Crystals of space group I4/mmm: volume per atom and density

Calculations with PET-MAD-S 1.6, performed in UPET 0.3.1, provide the volume per atom and density of the 18 crystals of space group I4/mmm tabulated below. Unlike the other columns, the mean atomic mass is derived from the formula alone and not from the calculations.

```
crystal   mean atomic mass (u)  volume per atom (Å³)  density (g/cm³)
SrAl4                       39                 22.19            2.927
TiAl3                       32                 15.64            3.418
BaC2                        54                 23.19            3.851
Rb2MgF4                     39                 16.15            3.985
Al3Ni                       35                 13.65            4.247
Co2NiSi6                    38                 12.58            5.060
V2Al                        43                 14.07            5.070
Ta2O5                       63                 18.71            5.603
CaFe2As2                    60                 16.27            6.155
SrPd2P2                     72                 17.62            6.830
Cr2In                       73                 14.56            8.316
Al3W2                       90                 15.22            9.790
Ti2Ta3C5                    70                 10.77           10.773
BaIr2Bi2                   188                 26.74           11.672
LuOs2Si2                   122                 16.19           12.547
Hf2Ag                      155                 20.43           12.597
LiAu3                      149                 16.60           14.948
AgAu2                      167                 17.66           15.725
```

Of all crystals listed, AgAu2 shows the highest density (15.725 g/cm³). At the other end of the range stands SrAl4, with 2.927 g/cm³. The mean atomic mass and the density show a broad tendency to go together. Crystals with a higher mean atomic mass mostly also have a higher density. The trend does not hold for all pairs. The mean atomic mass of BaC2 is higher than that of Co2NiSi6 (54 u against 38 u), but its density is lower (3.851 g/cm³ against 5.060 g/cm³). Although the atoms of BaC2 are heavier than those of Co2NiSi6, BaC2 has the lower density. This follows entirely from the volume per atom, which is 23.19 Å³ for BaC2 and 12.58 Å³ for Co2NiSi6. BaIr2Bi2 and LiAu3 also depart from the tendency. The mean atomic mass of BaIr2Bi2 is higher (188 u compared with 149 u), but its density is lower, at 11.672 g/cm³ against 14.948 g/cm³ for LiAu3. The lower density of BaIr2Bi2, despite its heavier atoms, is explained by the space they occupy. The volume per atom is 26.74 Å³, compared with 16.60 Å³ for LiAu3, and this more than offsets the difference in mass.